Listed here are 10 crystals of space group Pm-3 with their formation energy and volume per atom, as calculated with SevenNet-l3i5 in SevenNet. Of the quantities listed, only the mean atomic mass is not a calculated value, because it is given by the formula.

| crystal | formation energy (eV/atom) | volume per atom (Å³) | mean atomic mass (u) |
|---|---|---|---|
| Cr6AlSi | -0.297 | 11.8 | 46 |
| V6NiGe | -0.243 | 13.2 | 55 |
| Ta6InSn | 0.038 | 19.0 | 165 |
| Nb6AlSn | -0.179 | 18.3 | 88 |
| Nb6HgSn | -0.031 | 19.0 | 110 |
| Nb6InPt | -0.190 | 18.2 | 108 |
| V6FeNi | -0.196 | 12.7 | 53 |
| V6AlSb | -0.171 | 14.5 | 57 |
| V6FePd | -0.151 | 13.2 | 58 |
| V6NiSi | -0.317 | 12.8 | 49 |

On the whole, the mean atomic mass is higher where the volume per atom is larger. Compare Nb6AlSn and Nb6InPt. Although the volume per atom of Nb6AlSn (18.3 Å³) is larger than that of Nb6InPt (18.2 Å³), the mean atomic mass of Nb6AlSn (88 u) is lower than that of Nb6InPt (108 u).